VASP was used with PBE to calculate Young's modulus, bulk modulus and volume per atom. The calculations cover 7 crystals that contain potassium. The table below gives the results.

| crystal | Young's modulus (GPa) | bulk modulus (GPa) | volume per atom (Å³) |
|---|---|---|---|
| K3NaTe2 (P-4m2) | 14 | 14 | 43.2 |
| KNaSe (half-Heusler) | 18 | 19 | 33.1 |
| KNa2PS4 (I-42m) | 25 | 23 | 25.8 |
| KNa3Se2 (P-4m2) | 25 | 21 | 29.8 |
| KCuO (P4/mmm) | 60 | 43 | 19.8 |
| K2ZrAlBO6 (R3m) | 65 | 59 | 14.6 |
| KNiF3 (cubic perovskite) | 93 | 75 | 13.6 |

The order by volume per atom is the exact reverse of the order by bulk modulus. The volume per atom ranges from 13.6 Å³ for KNiF3 to 43.2 Å³ for K3NaTe2.